Calculated density, band gap, mean nearest-neighbour distance and formation energy of crystals of space group Immm that contain nitrogen

The table lists density, band gap, mean nearest-neighbour distance and formation energy for 6 crystals of space group Immm that contain nitrogen. All values were calculated with r2SCAN in the unnamed code.

| crystal | density (g/cm³) | band gap (eV) | mean nearest-neighbour distance (Å) | formation energy (eV/atom) |
|---|---|---|---|---|
| Th2CoN3 | 11.1 | 0.0 | 2.133 | -1.4385 |
| Sc4InN5 | 5.2 | 1.0 | 2.236 | -1.7188 |
| ZrTi2N3 | 6.1 | 0.0 | 2.133 | -1.8931 |
| Sc4AlN5 | 4.3 | 0.6 | 2.176 | -1.9712 |
| YSc4N5 | 4.7 | 0.4 | 2.249 | -2.1069 |
| Sc4GaN5 | 4.8 | 0.8 | 2.202 | -1.7575 |

Of all entries, Th2CoN3 has the highest density (11.1 g/cm³) and Sc4AlN5 the lowest (4.3 g/cm³). Where the formation energy is higher, the density is usually higher as well. The trend is not followed by Sc4InN5 and ZrTi2N3. The formation energy of Sc4InN5 is higher (-1.7188 eV/atom, against -1.8931 eV/atom for ZrTi2N3), while the density of Sc4InN5, at 5.2 g/cm³, is lower than the 6.1 g/cm³ of ZrTi2N3.